### Crystals of space group Cm that contain phosphorus: effective electron mass and density

I run PBE calculations in VASP for 7 crystals of space group Cm that contain phosphorus, and the table shows the resulting effective electron mass and density. Unlike the other columns, the mean atomic mass follows directly from the formula.

```
crystal        electron mass (mₑ)  density (g/cm³)  mean atomic mass (u)
Cs4Sb3As2P                  0.695            3.822                107.77
Bi2Sb2PClO4                 0.452            6.975                 79.19
BiSb3PClO4                  0.316            6.362                 70.47
Al8In2Sb4AsP5               0.135            3.777                 58.12
Al4Ga3As6P                  0.081            4.077                 56.97
Al3GaSbAs2P                 0.112            3.854                 56.66
Ga4AsP3                     0.083            4.303                 55.84
```

The effective electron mass and the mean atomic mass mostly go together. A larger effective electron mass usually comes with a higher mean atomic mass. Al3GaSbAs2P and Al4Ga3As6P go against this: Al3GaSbAs2P has the larger effective electron mass (0.112 mₑ against 0.081 mₑ), yet its mean atomic mass is lower, 56.66 u against 56.97 u. The effective electron mass is largest for Cs4Sb3As2P, at 0.695 mₑ, and smallest for Al4Ga3As6P, at 0.081 mₑ.